# Calculated maximum atomic spin moments of crystals that contain titanium

We calculated the maximum atomic spin moments of 9 crystals that contain titanium with r2SCAN, using VASP 6.6.1, and the results are listed below. All structures used here were first relaxed with PBE+U. The mean atomic mass does not come out of the calculations but follows from the chemical formula.

```json
[
  {"crystal": "Cs2Ti3MnO9", "structure": "C2/m", "max. spin moment of an atom (μB)": 2.9, "mean atomic mass (u)": 40.6},
  {"crystal": "Sr3Ti4V2O15", "structure": "P1", "max. spin moment of an atom (μB)": 1.1, "mean atomic mass (u)": 33.2},
  {"crystal": "Ca5TiMn4O15", "structure": "Pmm2", "max. spin moment of an atom (μB)": 2.8, "mean atomic mass (u)": 28.3},
  {"crystal": "Ti3Fe2Bi6O18", "structure": "Cm", "max. spin moment of an atom (μB)": 4.1, "mean atomic mass (u)": 62.0},
  {"crystal": "NaTiV2F11", "structure": "C2/m", "max. spin moment of an atom (μB)": 1.8, "mean atomic mass (u)": 25.4},
  {"crystal": "CsTiFeO4", "structure": "Imm2", "max. spin moment of an atom (μB)": 3.9, "mean atomic mass (u)": 42.9},
  {"crystal": "Rb2Ti3CrO9", "structure": "C2/m", "max. spin moment of an atom (μB)": 2.0, "mean atomic mass (u)": 34.0},
  {"crystal": "K2Ti6V2O17", "structure": "C2/m", "max. spin moment of an atom (μB)": 1.0, "mean atomic mass (u)": 27.4},
  {"crystal": "Li2Ti3VO8", "structure": "P6_3mc", "max. spin moment of an atom (μB)": 2.4, "mean atomic mass (u)": 24.0}
]
```

- If you compare pairs of crystals, the one with the larger maximum atomic spin moment mostly also has the higher mean atomic mass.
- Not every pair follows this. For Li2Ti3VO8 the maximum atomic spin moment is 2.4 μB and the mean atomic mass is 24.0 u. For Sr3Ti4V2O15 they are 1.1 μB and 33.2 u. So the larger maximum atomic spin moment here comes with the lower mean atomic mass.
- Ca5TiMn4O15 is also an exception when compared with Rb2Ti3CrO9. Its maximum atomic spin moment is larger, 2.8 μB compared with 2.0 μB, while its mean atomic mass is lower, 28.3 u compared with 34.0 u.
- The maximum atomic spin moment ranges from 1.0 μB for K2Ti6V2O17 up to 4.1 μB for Ti3Fe2Bi6O18.